Table of densities of states near the Fermi level for crystals of two elements

The table below lists the densities of states near the Fermi level of 11 crystals of two elements, calculated with LDA+SOC in FLEUR MaX-R8.1. Geometries were taken from a previous relaxation with PBE+D3(BJ). No calculation is needed for the mean atomic mass, which is fixed by the formula of each crystal.

| crystal | DOS within 0.2 eV of the Fermi level (states/eV per atom) | mean atomic mass (u) |
|---|---|---|
| TiS2 (CdI2 type) | 0.21 | 37.33 |
| VS2 (CdI2 type) | 0.68 | 38.35 |
| NbS2 (R-3m) | 0.56 | 52.34 |
| NbS2 (CdI2 type) | 0.55 | 52.34 |
| TiSe2 (CdI2 type) | 0.33 | 68.60 |
| TaS2 (CdI2 type) | 0.48 | 81.69 |
| TaSe2 (P6_3/mmc) | 0.77 | 112.96 |
| TaSe2 (CdI2 type) | 0.51 | 112.96 |
| PtSe2 (CdI2 type) | 0.25 | 117.67 |
| HfTe2 (CdI2 type) | 0.32 | 144.56 |
| PtTe2 (CdI2 type) | 0.44 | 150.09 |

When mean atomic mass is compared with density of states near the Fermi level, no clear pattern is found for these crystals. Of all entries, TaSe2 (P6_3/mmc) has the highest density of states near the Fermi level, at 0.77 states/eV per atom, while TiS2 has the lowest density of states near the Fermi level, at 0.21 states/eV per atom. When only the 3 crystals that contain tantalum are considered, the mean density of states near the Fermi level is 0.59 states/eV per atom. The rest average 0.42 states/eV per atom.